# Degree of spin polarisation near the Fermi level, density of states near the Fermi level and maximum atomic spin moment of crystals of three elements

Listed here are 6 crystals of three elements together with their degree of spin polarisation near the Fermi level, density of states near the Fermi level and maximum atomic spin moment, which were obtained from rMGGAC calculations in VASP 6.6.1. Prior to computing the properties, each structure was relaxed with PBEsol. As for the mean atomic mass, it is fixed by the formula and does not depend on the calculations.

| crystal | structure | degree of spin polarisation (%) | DOS within 0.2 eV of the Fermi level (states/eV per atom) | mean atomic mass (u) | max. spin moment of an atom (μB) |
|---|---|---|---|---|---|
| Mn3Ge2Pb | P6/mmm | 0 | 0.7 | 86 | 2.9 |
| Mn3Ge2Sn | P6/mmm | 23 | 0.5 | 71 | 2.6 |
| GaFe6Ge2 | P-62m | 69 | 0.7 | 61 | 2.6 |
| AlFe6Ge2 | P-62m | 66 | 0.6 | 56 | 2.7 |
| Fe6Ge2C | P-62m | 31 | 0.4 | 55 | 2.5 |
| Fe6Ge2B | P-62m | 70 | 0.4 | 55 | 2.6 |

In most cases, a higher degree of spin polarisation near the Fermi level goes together with a lower mean atomic mass. An exception is GaFe6Ge2: its degree of spin polarisation near the Fermi level (69 %) is higher than that of Fe6Ge2C (31 %), yet its mean atomic mass, 61 u, is higher than that of Fe6Ge2C (55 u). Of all entries, Mn3Ge2Pb has the lowest degree of spin polarisation near the Fermi level at 0 %, whereas Fe6Ge2B reaches 70 %, the highest degree of spin polarisation near the Fermi level listed.